## Calculated defect formation energy and maximum shift of a host atom of point defects in crystals that contain titanium

This brief covers 11 point defects in crystals that contain titanium. Their defect formation energy and maximum shift of a host atom, as listed in the table, were calculated with PET-OMat-S in UPET.

```
crystal	crystal structure	defect	defect formation energy (eV)	max. shift of a host atom (Å)
Ti8Si7Ge	Pmmm	Si vacancy (site 1 of 5), cell of 31 atoms	2.0	0.072
Ti6AgAu	Fm-3m	Ti vacancy, cell of 31 atoms	1.8	0.115
Ti2TaVSi4	Pmm2	Ta-on-V antisite, cell of 32 atoms	0.1	0.256
TiN	rock salt	H interstitial, cell of 33 atoms	2.2	0.178
TiIrO4	I-4m2	Ti-on-Ir antisite, cell of 30 atoms	-7.7	0.072
TiTaNbC3	P3m1	Nb-on-Ti antisite, cell of 24 atoms	0.8	0.030
TiPbSb2	R3m	Ti-on-Pb antisite, cell of 28 atoms	0.3	0.426
TiH2	fluorite	N interstitial, cell of 49 atoms	-0.4	0.148
BaTiO3	P4mm	Ti vacancy, cell of 39 atoms	13.6	0.308
TiPBr	–	P-on-Ti antisite, sheet, cell of 36 atoms	2.0	0.124
Ti2HgC2	P4mm	C interstitial, cell of 41 atoms	1.6	0.394
```

Within this set, the maximum shift of a host atom shows no consistent dependence on the defect formation energy.